### Computed lattice parameter c, density of states near the Fermi level and volume per atom of crystals with the hcp structure

The lattice parameter c, density of states near the Fermi level and volume per atom shown here for 11 crystals with the hcp structure come from r2SCAN+rVV10 calculations run in VASP 6.6.1.

```
crystal,c (Å),DOS within 0.2 eV of the Fermi level (states/eV per atom),volume per atom (Å³)
Pt,4.746,1.6,15.338
Ag,4.728,0.3,17.072
Sc,5.175,1.9,24.744
Zr,5.139,0.9,23.307
Au,4.850,0.3,17.391
Os,4.318,0.6,13.996
Be,3.572,0.1,7.914
Rh,4.343,1.6,13.690
Y,5.671,1.8,33.076
Zn,4.801,0.2,14.204
Lu,5.416,1.6,28.706
```

As a rule, a larger lattice parameter c goes with a larger volume per atom in this table, though not in every case. Not every pair follows this. For Zn, the lattice parameter c is larger than for Ag (4.801 Å against 4.728 Å), but the volume per atom is smaller (14.204 Å³ against 17.072 Å³).